Using MACE-MPA-0 as implemented in MACE, we computed the shear modulus, formation energy, longitudinal speed of sound and transverse speed of sound of 14 crystals of space group Imm2. The table below summarizes these values.

| crystal | shear modulus (GPa) | formation energy (eV/atom) | longitudinal speed of sound (km/s) | transverse speed of sound (km/s) |
|---|---|---|---|---|
| ScAlGaN3 | 106.7 | -1.02 | 8.4 | 4.57 |
| SiGeSn2O8 | 94.0 | -1.97 | 7.3 | 3.95 |
| Si5Sn | 39.1 | 0.07 | 6.5 | 3.52 |
| Ta2NbCo12Mo | 100.2 | -0.16 | 5.8 | 3.04 |
| Al3Ga2As4P | 36.6 | -0.45 | 5.7 | 3.03 |
| TiNiS2 | 36.6 | -0.95 | 5.5 | 2.77 |
| AlIn4AsP4 | 29.9 | -0.29 | 5.0 | 2.61 |
| MnCrS2 | 27.1 | -0.50 | 4.3 | 2.48 |
| CoNiPtSi6 | 37.5 | -0.42 | 5.7 | 2.45 |
| Al3Ga2Sb4As | 26.2 | -0.20 | 4.4 | 2.39 |
| Zn5TeSe2S2 | 24.5 | -0.68 | 4.3 | 2.26 |
| Zn2CdTeS2 | 18.2 | -0.61 | 4.0 | 1.94 |
| GaIn2BiSb2 | 16.6 | -0.07 | 3.2 | 1.67 |
| Zn2Hg2PbS5 | 12.0 | -0.42 | 3.2 | 1.42 |

The highest formation energy in the table belongs to Si5Sn (0.07 eV/atom), and the lowest belongs to SiGeSn2O8 (-1.97 eV/atom). The transverse speed of sound does not follow the formation energy in any evident way across this set.